In this table, 8 crystals that contain yttrium appear with their mean nearest-neighbour distance, minimum direct gap and density. None of the numbers were measured. All were calculated with r2SCAN in VASP 6.6.1.

```
crystal,structure,mean nearest-neighbour distance (Å),minimum direct gap (eV),density (g/cm³)
YTlS2,P6_3/mmc,2.876,2.786,5.7
Y2SeO2,I4/mmm,2.433,3.079,5.4
YIn3N4,R-3m,2.358,1.235,7.7
YSF,R-3m,2.334,3.896,4.0
Y2O3,Pnma,2.266,3.298,5.9
YScO3,P2_1/m,2.095,4.878,4.7
YTaO4,I-4m2,2.015,3.547,6.3
YNbO4,Imm2,1.941,4.510,3.1
```

Of all entries, YIn3N4 has the highest density (7.7 g/cm³) and YNbO4 the lowest (3.1 g/cm³). Crystals with a larger minimum direct gap mostly have a lower density, though not every pair follows this. Not every pair follows this. YTaO4 has a larger minimum direct gap than YTlS2, 3.547 eV against 2.786 eV, yet its density is higher: 6.3 g/cm³ against 5.7 g/cm³.